# Data on crystals of three elements: mean nearest-neighbour distance, minimum direct gap, effective electron mass and formation energy

Below are the mean nearest-neighbour distance, minimum direct gap, effective electron mass and formation energy of 10 crystals of three elements. All values come from r2SCAN+rVV10 calculations run in the unnamed code.

```
crystal            mean nearest-neighbour distance (Å)  minimum direct gap (eV)  electron mass (mₑ)  formation energy (eV/atom)
WMoO6 (P2_1/m)                                  1.7678                    2.706                 0.6                     -2.1633
Y2Ge2Te5 (P-3m1)                                2.9809                    1.029                 0.7                     -0.8829
MgMn2O8 (P-3m1)                                 1.6298                    1.883                 2.9                     -1.5143
WPbSe4 (I4_1/a)                                 2.4448                    0.838                 3.2                     -0.2954
CaBe3O4 (I-42m)                                 1.7322                    5.742                 0.5                     -2.7767
CaHfN2 (I4_1/amd)                               2.2167                    0.457                 0.2                     -1.7773
ZnPbTe2 (P3m1)                                  2.7521                    1.428                 0.3                     -0.3379
PtSnS4 (C2/m)                                   2.4242                    1.550                 0.4                     -0.5698
Al3B4N7 (Cm)                                    1.5200                    3.906                 0.5                     -1.0498
Ca2PtO4 (Pbam)                                  2.1153                    1.764                 1.0                     -2.2626
```

Crystals with a larger mean nearest-neighbour distance mostly have a smaller minimum direct gap. The tendency does not hold for ZnPbTe2 and CaHfN2. Although the mean nearest-neighbour distance of ZnPbTe2, 2.7521 Å, is larger than that of CaHfN2, 2.2167 Å, its minimum direct gap of 1.428 eV is larger than the 0.457 eV of CaHfN2. Of all entries, Y2Ge2Te5 has the largest mean nearest-neighbour distance (2.9809 Å) and Al3B4N7 the smallest (1.5200 Å).